### Crystals of two elements: density of states near the Fermi level, maximum atomic spin moment, volume per atom and density

We consider here 7 crystals of two elements, whose density of states near the Fermi level, maximum atomic spin moment, volume per atom and density were computed with PBE in CP2K and are listed in the table that follows.

| crystal | structure | DOS within 0.2 eV of the Fermi level (states/eV per atom) | max. spin moment of an atom (μB) | volume per atom (Å³) | density (g/cm³) |
|---|---|---|---|---|---|
| FeO | rock salt | 0.7 | 3.78 | 9.97 | 5.98 |
| FeCo | Cmmm | 0.8 | 2.70 | 11.49 | 8.29 |
| FeSn2 | P4/mmm | 0.4 | 2.25 | 21.62 | 7.51 |
| TiS | zinc blende | 1.3 | 0.86 | 20.43 | 3.25 |
| NiAg | R-3m | 1.1 | 0.36 | 14.47 | 9.55 |
| Ni2H | R-3m | 1.2 | 0.24 | 7.94 | 8.26 |
| TiAl | WC type | 1.3 | 0.00 | 16.72 | 3.72 |

Those crystals that contain iron, 3 in number, average 0.6 states/eV per atom in density of states near the Fermi level, whereas the rest average 1.2 states/eV per atom. There is a general tendency for the maximum atomic spin moment to be smaller in those crystals whose density of states near the Fermi level is higher. Compare TiS with Ni2H. With 1.3 states/eV per atom against 1.2 states/eV per atom, TiS has a higher density of states near the Fermi level, yet its maximum atomic spin moment of 0.86 μB is larger than the 0.24 μB of Ni2H.